Crystals that contain cadmium: Young's modulus, volume per atom, elastic constant C11 and elastic constant C12

Here are 14 crystals that contain cadmium with their Young's modulus, volume per atom, elastic constant C11 and elastic constant C12, all calculated with r2SCAN in GPAW.

```json
[
  {"crystal": "Li2CdSi (Heusler)", "Young's modulus (GPa)": 47, "volume per atom (Å³)": 15.770, "C11 (GPa)": 46.44, "C12 (GPa)": 44.07},
  {"crystal": "NaAlCd2Te4 (I-42m)", "Young's modulus (GPa)": 30, "volume per atom (Å³)": 34.575, "C11 (GPa)": 48.60, "C12 (GPa)": 29.25},
  {"crystal": "AlCd2CuTe4 (I-42m)", "Young's modulus (GPa)": 51, "volume per atom (Å³)": 30.971, "C11 (GPa)": 62.95, "C12 (GPa)": 38.41},
  {"crystal": "ZnCd3Se4 (P-43m)", "Young's modulus (GPa)": 49, "volume per atom (Å³)": 27.122, "C11 (GPa)": 69.36, "C12 (GPa)": 47.86},
  {"crystal": "ZnCd2Te3 (I-4m2)", "Young's modulus (GPa)": 45, "volume per atom (Å³)": 32.720, "C11 (GPa)": 70.28, "C12 (GPa)": 22.50},
  {"crystal": "CdSe (wurtzite)", "Young's modulus (GPa)": 41, "volume per atom (Å³)": 28.756, "C11 (GPa)": 72.94, "C12 (GPa)": 44.41},
  {"crystal": "Cd4TeSeS2 (P3m1)", "Young's modulus (GPa)": 42, "volume per atom (Å³)": 28.424, "C11 (GPa)": 73.84, "C12 (GPa)": 43.35},
  {"crystal": "ZnCdSe2 (I-42d)", "Young's modulus (GPa)": 58, "volume per atom (Å³)": 25.462, "C11 (GPa)": 77.31, "C12 (GPa)": 50.26},
  {"crystal": "AlCdCuHgSe4 (I-4)", "Young's modulus (GPa)": 56, "volume per atom (Å³)": 25.174, "C11 (GPa)": 78.08, "C12 (GPa)": 51.67},
  {"crystal": "AlCd2AgS4 (I-42m)", "Young's modulus (GPa)": 51, "volume per atom (Å³)": 23.265, "C11 (GPa)": 81.87, "C12 (GPa)": 57.71},
  {"crystal": "Cd2SeS (R3m)", "Young's modulus (GPa)": 44, "volume per atom (Å³)": 26.976, "C11 (GPa)": 83.22, "C12 (GPa)": 44.80},
  {"crystal": "BaCd2As2 (P-3m1)", "Young's modulus (GPa)": 75, "volume per atom (Å³)": 27.756, "C11 (GPa)": 97.65, "C12 (GPa)": 29.10},
  {"crystal": "Ga2CdSiAs4 (I-42m)", "Young's modulus (GPa)": 103, "volume per atom (Å³)": 23.440, "C11 (GPa)": 110.87, "C12 (GPa)": 50.72},
  {"crystal": "HfCd2 (cubic Laves)", "Young's modulus (GPa)": 133, "volume per atom (Å³)": 20.594, "C11 (GPa)": 168.97, "C12 (GPa)": 69.97}
]
```

On the whole, the elastic constant C12 falls as the volume per atom rises: where the volume per atom is larger, the elastic constant C12 tends to be lower. Against this tendency, ZnCdSe2 has a larger volume per atom than Li2CdSi (25.462 Å³ against 15.770 Å³) and yet a higher elastic constant C12 (50.26 GPa against 44.07 GPa). Of the crystals in the table, 4 contain tellurium. Their mean volume per atom is 31.672 Å³, against 24.431 Å³ for the others.